**Films with (100) faces: ionisation energy and electron affinity**

We calculated the ionisation energy and electron affinity of 17 films with (100) faces with PBE, using VASP, and collect the values below.

```
crystal,crystal structure,film,ionisation energy (eV),electron affinity (eV)
YScN2(100),P4/nmm,6.7 Å,3.127,2.1
CsNa2BO3(100),Pmmn,8.8 Å,3.956,2.3
Rb2S3(100),Cmc2_1,7.6 Å,4.358,2.7
GaInSbAs(100),Pmm2,10.9 Å,4.524,4.1
CaMg2Sn2S5(100),I4/mmm,8.0 Å,4.680,3.2
ZrO2(100),P4_2/nmc,9.1 Å,5.074,2.2
Al2Ga3SbN6(100),–,"10 Å, Sb at the surface",5.120,2.9
Mg5Te3Se2(100),C2/m,9.2 Å,5.177,3.7
Al3As2P(100),I-4m2,4.0 Å,5.672,3.7
Cd4HgS5(100),I-4m2,6.3 Å,5.782,4.3
GaAlN2(100),–,"10 Å, Al at the surface",5.850,3.5
Ga2InN3(100),Cmc2_1,5.0 Å,5.897,4.8
Zn2CdS3(100),Cmc2_1,17.8 Å,6.185,4.2
LiAgF2(100),Pmn2_1,6.3 Å,6.318,4.5
Si2CN4(100),Aea2,13.8 Å,6.579,2.8
AlGaO3(100),C2/m,17.7 Å,6.820,3.8
HfSnO4(100),P-42_1m,9.7 Å,7.842,5.5
```

In most pairs of crystals, the one with the higher ionisation energy also has the larger electron affinity. Si2CN4(100) and GaInSbAs(100) go against this tendency. Si2CN4(100) has the higher ionisation energy (6.579 eV against 4.524 eV), yet its electron affinity, 2.8 eV, is smaller than that of GaInSbAs(100), 4.1 eV. Likewise, AlGaO3(100) has a higher ionisation energy than Ga2InN3(100) (6.820 eV against 5.897 eV), and still its electron affinity is smaller: 3.8 eV for AlGaO3(100), 4.8 eV for Ga2InN3(100). HfSnO4(100) reaches the largest electron affinity in the table (5.5 eV), while YScN2(100) has the smallest (2.1 eV).